## Results for crystals that contain aluminium: entropy at 298 K, density and estimated Vickers hardness

Below are the entropy at 298 K, density and estimated Vickers hardness for 10 crystals that contain aluminium. I obtained every value from PBE calculations run in VASP 6.6.1.

```
crystal    structure  entropy at 298 K (J/(K·mol of atoms))  density (g/cm³)  estimated Vickers hardness (GPa)
AlSb     zinc blende                                  33.40             4.08                               4.3
Al4Sb3P        P-43m                                  30.51             3.79                               4.9
AlInP2         P-4m2                                  26.87             3.61                               5.8
Al2SbP         P-4m2                                  27.52             3.41                               5.5
AlB3N4         P-43m                                   5.69             3.39                              36.1
Al3BN4         P-43m                                   9.11             3.27                              22.0
AlN      zinc blende                                  10.41             3.19                              18.2
Al4SbP3        P-43m                                  24.41             2.92                               6.2
AlB2P3          Imm2                                  14.21             2.72                              14.2
AlP      zinc blende                                  21.14             2.31                               7.1
```

The order by entropy at 298 K is exactly the reverse of the order by estimated Vickers hardness for all crystals in the table. The entropy at 298 K ranges from 5.69 J/(K·mol of atoms) for AlB3N4 to 33.40 J/(K·mol of atoms) for AlSb. Among the crystals that contain nitrogen, 3 in all, the entropy at 298 K averages 8.40 J/(K·mol of atoms), against 25.44 J/(K·mol of atoms) for the others.